Calculated band gaps of crystals of three elements

This table collects calculated band gaps for 8 crystals of three elements, obtained with AM05 as implemented in Elk 10.4.9. With r2SCAN, the crystal structures had been relaxed prior to the calculations reported here. The column of mean atomic mass derives from the chemical formula rather than from the calculations.

| crystal | band gap (eV) | mean atomic mass (u) |
|---|---|---|
| NbPtRh2 (P4/mmm) | 0.0 | 123.45 |
| InAgSn2 (P-6m2) | 0.0 | 115.03 |
| AlAgTe2 (P-4m2) | 0.6 | 97.51 |
| NaAuBr2 (R-3m) | 0.8 | 94.94 |
| Ca2MgTe3 (P-3m1) | 1.6 | 81.21 |
| AlAgSe2 (P-4m2) | 0.8 | 73.20 |
| Cs2SnCl6 (Fm-3m) | 2.7 | 66.36 |
| AlAgS2 (P-4m2) | 1.6 | 49.74 |

- For AlAgS2 1.6 eV, AlAgSe2 0.8 eV, AlAgTe2 0.6 eV, which differ only in one element taken down a group, the band gap drops at each step.
- Crystals with a higher mean atomic mass mostly have a smaller band gap.
- This does not hold for Ca2MgTe3 and AlAgSe2. The mean atomic mass of Ca2MgTe3 is higher (81.21 u against 73.20 u), while its band gap is larger (1.6 eV against 0.8 eV).